Results for point defects in crystals that contain magnesium: density of states near the Fermi level and change in volume per atom

Calculated values of density of states near the Fermi level and change in volume per atom are reported here for 13 point defects in crystals that contain magnesium. All calculations used HSE06 as implemented in the unnamed plane-wave code.

```
crystal      crystal structure                      defect  DOS within 0.4 eV of the Fermi level (states/eV per atom)  change in volume (%)
MgGa3Ni4                  R-3m  In-doped, cell of 32 atoms                                                       0.30                 1.657
Mg2Pd3Si                  R-3m  Al-doped, cell of 24 atoms                                                       0.22                 0.826
La2MgZn3Al4              P-4m2  Hg-doped, cell of 30 atoms                                                       0.29                 1.057
BaMg2Ge2                I4/mmm  Li-doped, cell of 25 atoms                                                       0.19                -0.505
MgPd2Pt5                I4/mmm  In-doped, cell of 32 atoms                                                       0.60                 0.949
Mg2Pt                   I4/mcm  Al-doped, cell of 24 atoms                                                       0.28                -0.948
MgPt5P                  P4/mmm  Ag-doped, cell of 28 atoms                                                       0.36                 0.673
BaMgAgGe2                I-4m2  Si-doped, cell of 25 atoms                                                       0.24                -0.499
Mg2TaPt3                P4/mmm  Cd-doped, cell of 24 atoms                                                       0.34                 0.982
YMgCu                    P-62m                    16.7% Lu                                                       0.66                -0.741
Mg2Ga3Ru                  R-3m  Al-doped, cell of 24 atoms                                                       0.32                -0.029
Mg3Sc2Ru                P4/mmm  Cd-doped, cell of 54 atoms                                                       0.34                -0.431
MgCu2O3                   Pmmn                     16.7% C                                                       0.21                -0.458
```

Within this set, change in volume per atom does not follow density of states near the Fermi level in any clear way. Of all entries, In-doped MgGa3Ni4 shows the largest change in volume per atom (1.657 %) and Al-doped Mg2Pt the smallest (-0.948 %).